**Results for crystals of space group Pm that contain tellurium: band gap, lattice parameter b and lattice parameter a**

For 10 crystals of space group Pm that contain tellurium, band gap, lattice parameter b and lattice parameter a were calculated with r2SCAN+D3(BJ) in GPAW and are tabulated below. Such calculations do not establish that each crystal can be made, and some of them exist only on paper.

\begin{tabular}{lrrr}
\hline
crystal & band gap (eV) & b (Å) & a (Å) \\
\hline
In8Te3Se3S2 & 0.7 & 4.0930 & 7.06 \\
HfSnTe3S & 0.0 & 3.8533 & 6.61 \\
Ga8Te3Se3S2 & 1.1 & 3.8432 & 6.63 \\
Al8Te3Se3S2 & 1.3 & 3.8309 & 6.62 \\
PdPtTe2S2 & 0.0 & 3.7797 & 4.78 \\
ZrTeS2 & 0.0 & 3.7549 & 5.47 \\
TiPtTeSe3 & 0.0 & 3.6790 & 6.01 \\
PtW2MoTe8 & 0.0 & 3.5993 & 6.30 \\
W4Te5Se3 & 0.0 & 3.4212 & 6.12 \\
WMo3Te4S4 & 0.0 & 3.3277 & 6.03 \\
\hline
\end{tabular}

Values of lattice parameter a run from 4.78 Å (PdPtTe2S2) up to 7.06 Å (In8Te3Se3S2). A larger lattice parameter a mostly goes with a larger band gap.

An exception: In8Te3Se3S2 has the larger lattice parameter a (7.06 Å against 6.62 Å for Al8Te3Se3S2) but a smaller band gap (0.7 eV against 1.3 eV). HfSnTe3S and Ga8Te3Se3S2 have nearly the same lattice parameter a (6.61 Å, 6.63 Å) but clearly different band gaps (0.0 eV, 1.1 eV).